The values in the table are the mean nearest-neighbour distance and surface energy of 19 films with (111) faces, each calculated with PET-OMat-S in UPET 0.3.1.

```
crystal       crystal structure    film  mean nearest-neighbour distance (Å)  surface energy (J/m²)
Mo(111)                     bcc   8.1 Å                               2.5839                   3.05
FePd3(111)           Cu3Au type   4.4 Å                               2.5907                   1.42
K2WCl6(111)               Fm-3m  17.3 Å                               2.6284                   0.04
NiW3(111)            Cu3Au type   8.9 Å                               2.6971                   2.71
Al3Co(111)           Cu3Au type   8.7 Å                               2.5632                   0.86
PdSb2(111)                 Pa-3   7.5 Å                               2.7340                   0.74
Fe(111)                     fcc   7.9 Å                               2.4446                   2.50
Ti(111)                     fcc   4.7 Å                               2.7158                   1.55
Cr(111)                     bcc   6.5 Å                               2.3518                   3.61
SrF2(111)              fluorite  10.1 Å                               2.5198                   0.36
Cu2O(111)                 Pn-3m   9.7 Å                               1.8476                   0.81
Ni(111)                     fcc   6.1 Å                               2.4593                   2.06
Pd(111)                     fcc   9.1 Å                               2.7787                   1.27
Nb(111)                     bcc  12.3 Å                               2.7436                   2.24
GaNi3(111)           Cu3Au type   6.2 Å                               2.4873                   1.65
NiSi2(111)             fluorite  15.6 Å                               2.3301                   1.11
Cs2ZrI6(111)              Fm-3m  13.3 Å                               3.1573                   0.02
TaCo3(111)           Cu3Au type   4.1 Å                               2.4735                   2.35
Co3Ag(111)           Cu3Au type   4.3 Å                               2.4110                   1.36
```

The mean nearest-neighbour distance ranged from 1.8476 Å for Cu2O(111) to 3.1573 Å for Cs2ZrI6(111). Knowing the surface energy of a crystal here said little about its mean nearest-neighbour distance.